### Calculated work function, mean nearest-neighbour distance, surface energy and density of states near the Fermi level of films that contain carbon

The table below lists the work function, mean nearest-neighbour distance, surface energy and density of states near the Fermi level of 9 films that contain carbon, all calculated with r2SCAN in the unnamed code.

| crystal | crystal structure | film | work function (eV) | mean nearest-neighbour distance (Å) | surface energy (J/m²) | DOS within 0.2 eV of the Fermi level (states/eV per atom) |
|---|---|---|---|---|---|---|
| LiC6(10-10) | P6/mmm | 14.9 Å | 5.59 | 1.521 | 4.008 | 0.243 |
| Si3C(11-20) | R3m | 10.2 Å | 4.86 | 1.994 | 0.934 | 0.210 |
| Si2GeSnC2(100) | Imm2 | 7.8 Å | 4.81 | 2.009 | 1.675 | 0.159 |
| TaC(110) | zinc blende | 5.1 Å | 3.97 | 2.029 | 2.357 | 0.250 |
| TaWC(11-20) | P3m1 | 6.1 Å | 3.97 | 2.089 | 3.657 | 0.601 |
| HfTiCN(11-20) | R3m | 7.8 Å | 3.18 | 2.094 | 3.293 | 0.270 |
| TiTaC(11-20) | P3m1 | 10.7 Å | 3.38 | 2.097 | 3.179 | 0.715 |
| Ta2VC3(001) | Immm | 9.2 Å | 3.74 | 2.101 | 3.622 | 0.422 |
| Si6GeC(11-20) | R3m | 9.2 Å | 5.05 | 2.169 | 1.351 | 0.228 |

No crystal in the table has a density of states near the Fermi level above that of TiTaC(11-20), which comes to 0.715 states/eV per atom, and none falls below that of Si2GeSnC2(100), at 0.159 states/eV per atom. The density of states near the Fermi level and the work function pull in opposite directions for most of these crystals, a higher density of states near the Fermi level generally coming with a smaller work function. The comparison of LiC6(10-10) with Si2GeSnC2(100) goes against the trend. With 0.243 states/eV per atom to 0.159 states/eV per atom, LiC6(10-10) has the higher density of states near the Fermi level, but with 5.59 eV to 4.81 eV, its work function is the larger of the two. A further exception comes from TaWC(11-20) and HfTiCN(11-20). The density of states near the Fermi level of TaWC(11-20) is higher, 0.601 states/eV per atom compared with 0.270 states/eV per atom, but its work function of 3.97 eV is larger than the 3.18 eV found for HfTiCN(11-20). A mean density of states near the Fermi level of 0.497 states/eV per atom for the 4 crystals that contain tantalum compares with 0.222 states/eV per atom for all the others.